Here are 10 crystals of four elements. The columns show longitudinal speed of sound and electronic permittivity. These are calculated values. The method is PBEsol, and the program is Quantum ESPRESSO 7.5.

\begin{tabular}{lrr}
\hline
crystal & longitudinal speed of sound (km/s) & electronic relative permittivity \\
\hline
Ba2ZnWO6 (Fm-3m) & 5.441 & 4.999 \\
KLaTi2O6 (P4/mmm) & 7.984 & 6.417 \\
Sc2AlInN4 (R-3m) & 8.270 & 8.487 \\
Cs2NaInCl6 (Fm-3m) & 3.250 & 2.977 \\
SrCaBrN (P2/m) & 4.860 & 5.078 \\
Ba2ZrTiO6 (P4mm) & 6.695 & 5.351 \\
BaCuSF (P4/nmm) & 4.449 & 5.843 \\
Cs2RbInF6 (Fm-3m) & 3.219 & 2.286 \\
SrCaOsH6 (F-43m) & 4.431 & 4.595 \\
MgAlSe2I (P2/m) & 3.698 & 6.681 \\
\hline
\end{tabular}

Sc2AlInN4 has the highest electronic permittivity in the table, at 8.487. Cs2RbInF6 has the lowest, at 2.286. The longitudinal speed of sound and the electronic permittivity tend to rise together. A higher longitudinal speed of sound usually comes with a higher electronic permittivity. Some crystals may not follow. An exception is Ba2ZnWO6 compared with MgAlSe2I. Its longitudinal speed of sound is higher: 5.441 km/s versus 3.698 km/s. Its electronic permittivity is lower: 4.999 versus 6.681. Keep one limit in mind. The calculations do not show which crystals can be made. Some exist only in theory.